For 15 crystals that contain carbon, the density of states near the Fermi level and Fermi velocity were calculated with PBE using SIESTA. The results are collected in the following table. The atomic positions and cell parameters were fixed at the result of a preceding relaxation with r2SCAN.

```
crystal  structure  DOS within 0.2 eV of the Fermi level (states/eV per atom)  mean Fermi velocity (×10⁵ m/s)
SrGeCO        P3m1                                                      0.941                           2.010
ScNbCS         R3m                                                      0.301                           3.125
WMoSiC        Pmm2                                                      0.471                           3.840
TiMoC2        R-3m                                                      0.335                           5.227
Mo2BC         R-3m                                                      0.383                           3.993
SnC        WC type                                                      0.443                           8.501
ZrVC2          R3m                                                      0.615                           2.636
TaWC2       P4/mmm                                                      0.394                           8.516
Nb2BC         R-3m                                                      0.402                           4.971
SiC        WC type                                                      0.277                          10.966
BaGeCO        P3m1                                                      0.878                           2.307
TaWSiC        Pmm2                                                      0.422                           4.002
NbWSiC        Pmm2                                                      0.458                           3.997
TiWSiC        Pmm2                                                      0.751                           2.597
Ru2BC         R-3m                                                      0.479                           4.454
```

A higher Fermi velocity mostly goes together with a lower density of states near the Fermi level in this table. The tendency does not hold for SnC and ScNbCS: with 8.501 ×10⁵ m/s the Fermi velocity of SnC is higher than the 3.125 ×10⁵ m/s of ScNbCS, while the density of states near the Fermi level of SnC, 0.443 states/eV per atom, is higher than that of ScNbCS, 0.301 states/eV per atom. At the two ends of the range in density of states near the Fermi level are SiC, with 0.277 states/eV per atom, and SrGeCO, with 0.941 states/eV per atom.